### Calculated defect formation energy, density of states near the Fermi level, maximum shift of a host atom and outward shift of the neighbours of point defects in crystals that contain niobium

The table below listed the defect formation energy, density of states near the Fermi level, maximum shift of a host atom and outward shift of the neighbours of 8 point defects in crystals that contain niobium, all calculated with PBE in VASP.

| crystal | crystal structure | defect | defect formation energy (eV) | DOS within 0.4 eV of the Fermi level (states/eV per atom) | max. shift of a host atom (Å) | mean outward shift of neighbours (Å) |
|---|---|---|---|---|---|---|
| Ta3NbSiC3 | Immm | Si vacancy, cell of 31 atoms | -3.123 | 0.4 | 0.15 | -0.118 |
| TaNb2WC2 | P3m1 | C vacancy (next to 3 Nb and 3 W), cell of 23 atoms | 2.592 | 0.6 | 0.04 | 0.007 |
| TiTaNb2C4 | P2/m | Nb-on-Ta antisite, cell of 32 atoms | 0.123 | 0.3 | 0.01 | 0.009 |
| Ti4TaNbRu6 | I4mm | Ta-on-Ru antisite (next to 2 Nb and 6 Ti), cell of 24 atoms | 0.757 | 0.5 | 0.03 | 0.008 |
| NbAlWC | P-6m2 | Nb-on-W antisite, cell of 32 atoms | -1.215 | 0.4 | 0.06 | 0.018 |
| TiNbN2 | P-6m2 | N vacancy, cell of 35 atoms | 2.622 | 0.5 | 0.07 | 0.025 |
| NbWSi4 | C2/m | Si vacancy (next to 2 Nb, 5 Si and 3 W), cell of 35 atoms | 2.970 | 0.4 | 0.12 | -0.021 |
| BaCaNb2O6 | Amm2 | O vacancy (6-fold site), cell of 29 atoms | 6.159 | 0.3 | 0.13 | -0.001 |

At one end of the range stood the O vacancy in BaCaNb2O6, with a defect formation energy of 6.159 eV, the highest defect formation energy in the table. At the other end stood the Si vacancy in Ta3NbSiC3, with -3.123 eV. In this table, the defect formation energy and the maximum shift of a host atom showed no clear relation to each other. We split the table into the 4 crystals that contain carbon and the others. The mean defect formation energy was -0.406 eV for the first group and 3.127 eV for the second. The defect energies were computed for neutral defects, with atoms exchanged with the pure elements.